Aluminium-doped crystals that contain germanium: substitution energy and change in volume per atom

So far, 16 aluminium-doped crystals that contain germanium have been calculated with r2SCAN in GPAW 26.7.0, and their substitution energy and change in volume per atom are listed in the table.

| crystal | crystal structure | defect | substitution energy (eV) | change in volume (%) |
|---|---|---|---|---|
| HfGe5N8 | I-4 | Al-doped, cell of 28 atoms | −1.586 | 0.2 |
| Si4GeC3 | Pmm2 | Al-doped, cell of 32 atoms | −1.427 | 0.0 |
| Ru4Si3Ge | R3 | Al-doped, cell of 32 atoms | −0.822 | −0.3 |
| GeC | P3m1 | Al-doped, cell of 30 atoms | 0.065 | 0.2 |
| Si4GeC | P3m1 | Al-doped, cell of 24 atoms | 0.074 | −0.6 |
| Si2Ge3Sn | Pmn2_1 | Al-doped, cell of 24 atoms | 0.127 | 0.9 |
| SiGe7 | Pmn2_1 | Al-doped, cell of 32 atoms | 0.139 | 0.7 |
| Si5Ge6Sn | Pm | Al-doped, cell of 24 atoms | 0.255 | 0.8 |
| Nb3Ge | Pm-3n | Al-doped, cell of 32 atoms | 0.410 | 0.3 |
| SiGe5 | C2/m | Al-doped, cell of 24 atoms | 0.410 | 0.5 |
| Si3Ge5 | P3m1 | Al-doped, cell of 32 atoms | 0.429 | 0.3 |
| SiGe3 | P3m1 | Al-doped, cell of 36 atoms | 0.434 | 0.4 |
| Si5Ge7 | R3 | Al-doped, cell of 24 atoms | 0.445 | 1.0 |
| Si2Ge | P3m1 | Al-doped, cell of 24 atoms | 0.843 | 1.2 |
| Si3GeO8 | Cmmm | Al-doped, cell of 24 atoms | 0.904 | 1.8 |
| Si7Ge | I-42m | Al-doped, cell of 32 atoms | 0.904 | 0.9 |

Ranked by change in volume per atom, Al-doped Si3GeO8 stands at the top with 1.8 % and Al-doped Si4GeC at the bottom with −0.6 %. With some exceptions, the crystals whose change in volume per atom is larger also show a higher substitution energy. The trend does not hold for Al-doped Si2Ge3Sn and Al-doped Si3Ge5. Although Al-doped Si2Ge3Sn has the larger change in volume per atom (0.9 % against 0.3 %), its substitution energy is lower: 0.127 eV against 0.429 eV. Another exception concerns Al-doped HfGe5N8 and Al-doped Si4GeC. With 0.2 % against −0.6 %, Al-doped HfGe5N8 has the larger change in volume per atom of the two, but its substitution energy (−1.586 eV) is lower than that of Al-doped Si4GeC (0.074 eV). Averaged over the 3 crystals that contain carbon, the change in volume per atom is −0.1 %, compared with 0.7 % for all others. In these results, defects are neutral and energies refer to atoms exchanged with the pure elements.